Table of lattice parameter a and Fermi velocity for crystals of space group I4/mmm that contain gold

For 7 crystals of space group I4/mmm that contain gold we computed the lattice parameter a and Fermi velocity at the optB88-vdW level in CP2K. The results are given in the following table. The mean atomic mass needs no calculation of this kind, since the formula fixes it.

| crystal | a (Å) | mean atomic mass (u) | mean Fermi velocity (×10⁵ m/s) |
|---|---|---|---|
| AuPt2 | 2.8493 | 196 | 3.410 |
| TaAu2 | 3.4596 | 192 | 3.725 |
| HfAu2 | 3.5755 | 191 | 3.111 |
| Hf2Au | 3.2463 | 185 | 4.795 |
| NbAu2 | 3.4839 | 162 | 3.259 |
| YAu2 | 3.7409 | 161 | 6.549 |
| AuCl | 3.7852 | 116 | 5.575 |

On the whole, the lattice parameter a goes down as the mean atomic mass goes up: where the mean atomic mass is higher, the lattice parameter a is mostly smaller. The trend does not hold for TaAu2 and Hf2Au. The mean atomic mass is 192 u for TaAu2 and 185 u for Hf2Au, while the lattice parameter a is 3.4596 Å for TaAu2, which is larger than the 3.2463 Å of Hf2Au. For the lattice parameter a, the range runs from 2.8493 Å for AuPt2 up to 3.7852 Å for AuCl.